For 6 crystals of space group R-3c, the band gaps were calculated with PBE+D3(BJ) using VASP. The results are collected in the following table. All calculations used structures that had previously been relaxed with PBEsol. The mean atomic mass in the table is not a calculated result but follows directly from the chemical formula. As is usual for PBE+D3(BJ), the calculated band gaps are expected to be smaller than measured ones.

```
crystal  band gap (eV)  mean atomic mass (u)
In2S3            0.588                 65.16
Bi2O3            2.064                 93.19
AlF3             7.818                 20.99
Al2O3            5.996                 20.39
LaAlO3           4.034                 42.78
LaGaO3           3.748                 51.33
```

The crystals AlF3 and In2S3 mark the two ends of the range in band gap, with 7.818 eV and 0.588 eV, respectively. As a rule, though not without exceptions, a larger band gap is accompanied by a lower mean atomic mass. The trend does not hold for all pairs. The band gap of Bi2O3 is larger than that of In2S3 (2.064 eV against 0.588 eV), but its mean atomic mass is higher (93.19 u against 65.16 u). Averaged over the 3 crystals that contain aluminium, the band gap is 5.949 eV. The average for the other crystals is 2.133 eV.